**Results for crystals that contain zinc: band gaps**

The following table holds results for 15 crystals that contain zinc, namely their band gaps. These were computed with r2SCAN+rVV10 in VASP. The calculations start from structures that were relaxed earlier with r2SCAN. No calculation is involved in the mean atomic mass, which is obtained from the formula.

| crystal | structure | band gap (eV) | mean atomic mass (u) |
|---|---|---|---|
| Zn2Ge2Pb | I4/mmm | 0.0 | 96.6 |
| Mg2ZnGeO4 | P4/mmm | 0.0 | 31.3 |
| ZnHg5Te3Se3 | Cm | 0.0 | 140.7 |
| Mg2Zn3O5 | Imm2 | 1.9 | 32.5 |
| Mg3ZnO4 | Cmmm | 4.2 | 25.3 |
| YZnSiN3 | Cc | 2.5 | 37.4 |
| Zn3Cd3Te5Se | P3m1 | 0.7 | 104.2 |
| Cu2ZnSnS4 | I-4 | 0.5 | 54.9 |
| ZnSnO3 | R32 | 1.8 | 46.4 |
| ZnCdO2 | Cm | 0.4 | 52.4 |
| MgZn3O4 | Pm | 1.7 | 35.6 |
| Zn13Fe | C2/m | 0.0 | 64.7 |
| Mg2ZnHgTe2S2 | Fmm2 | 1.3 | 79.2 |
| MgZnO2 | Imma | 2.5 | 30.4 |
| ZnSiO3 | R-3 | 4.7 | 28.3 |

Taken together, the 8 crystals in the table that contain oxygen have a mean band gap of 2.1 eV. For the other crystals, the mean is 0.7 eV. The mean atomic mass mostly runs against the band gap, so that a larger band gap tends to come with a lower mean atomic mass. This does not hold for Mg2ZnHgTe2S2 and Mg2ZnGeO4. Although Mg2ZnHgTe2S2 has the larger band gap of the two (1.3 eV against 0.0 eV), its mean atomic mass is higher, at 79.2 u against 31.3 u. Likewise, Zn3Cd3Te5Se has a larger band gap than Zn13Fe (0.7 eV and 0.0 eV), while its mean atomic mass is higher than that of Zn13Fe (104.2 u and 64.7 u).

The calculations describe the crystals as given, but they do not establish that all of them can be made. Some have so far existed only on paper.